Computed density of states near the Fermi level and volume per atom for crystals that contain bromine

The density of states near the Fermi level and volume per atom of 13 crystals that contain bromine were computed with rev-vdW-DF2. VASP 6.6.1 was used for all runs, and the table shows the results.

```
crystal             DOS within 0.2 eV of the Fermi level (states/eV per atom)  volume per atom (Å³)
Cd2Si2As3Br3 (Cm)                                                         0.2                 23.88
Ga2SbBr (P-6m2)                                                           0.2                 30.34
CoSBr (Pmmn)                                                              0.3                 19.46
AlCuBrN (R3m)                                                             0.4                 16.95
NbBrN (Pmn2_1)                                                            0.5                 21.33
BrN2O (R-3m)                                                              0.5                 14.27
CsScBr2Cl (P4/mmm)                                                        0.6                 29.87
InFePBr (P4mm)                                                            0.7                 21.84
RuAsBr (P-6m2)                                                            0.7                 20.52
VNiBr2N2 (P-6m2)                                                          0.9                 16.34
Cu2SeBr2 (Pmmm)                                                           0.9                 26.16
NiSiBr6 (P4/mmm)                                                          0.9                 30.75
CuBr2 (CdI2 type)                                                         1.1                 23.22
```

Compare Ga2SbBr (volume per atom 30.34 Å³, density of states near the Fermi level 0.2 states/eV per atom) with CsScBr2Cl (volume per atom 29.87 Å³, density of states near the Fermi level 0.6 states/eV per atom). The volumes per atom nearly match, the densities of states near the Fermi level do not. Across these crystals, the volume per atom says little about the density of states near the Fermi level.